Linear thermal expansion coefficient at 300 K, density of states near the Fermi level, elastic constant C11 and minimum optical phonon frequency of crystals that contain tungsten

Below are 16 crystals that contain tungsten with their linear thermal expansion coefficient at 300 K, density of states near the Fermi level, elastic constant C11 and minimum optical phonon frequency. Each value was calculated in VASP 6.6.1 with PBEsol.

```
crystal          linear thermal expansion at 300 K (×10⁻⁶/K)  DOS within 0.2 eV of the Fermi level (states/eV per atom)  C11 (GPa)  min. optical phonon at Γ (cm⁻¹)
TiW2 (I4/mmm)                                            5.7                                                      0.941      358.0                           157.72
WB (WC type)                                             5.4                                                      0.843      398.3                           432.52
TaW (Fd-3m)                                              5.3                                                      0.700      398.9                           165.49
TaNbW2 (F-43m)                                           5.3                                                      0.659      399.1                           162.91
WMo2 (I4/mmm)                                            4.8                                                      0.557      514.0                           162.31
V2RuW (Heusler)                                          6.0                                                      0.550      495.6                           206.20
TiTaRuW (F-43m)                                          6.5                                                      0.548      388.9                           159.28
WMo (P4/nmm)                                             4.7                                                      0.539      519.8                           137.41
WP (I4_1md)                                              5.3                                                      0.527      430.1                           116.18
WN (WC type)                                             8.0                                                      0.494      688.0                           480.57
Al3W2 (I4/mmm)                                           7.2                                                      0.486      190.0                           111.79
NbWC (P4/nmm)                                            4.7                                                      0.472      476.8                           109.21
WP (WC type)                                             5.0                                                      0.379      394.3                           404.01
WMoC2 (P-3m1)                                            4.8                                                      0.330      595.5                           193.95
WSi (WC type)                                            4.4                                                      0.322      306.2                           330.65
WSi3C4 (P3m1)                                            1.9                                                      0.246      459.3                            94.37
```

Knowing the elastic constant C11 of a crystal here does not help predict its linear thermal expansion coefficient at 300 K. 3 crystals in the table contain molybdenum. Their mean elastic constant C11 is 543.1 GPa, against 414.1 GPa for the rest. WN has the highest elastic constant C11 in the table, 688.0 GPa. Al3W2 has the lowest elastic constant C11, 190.0 GPa.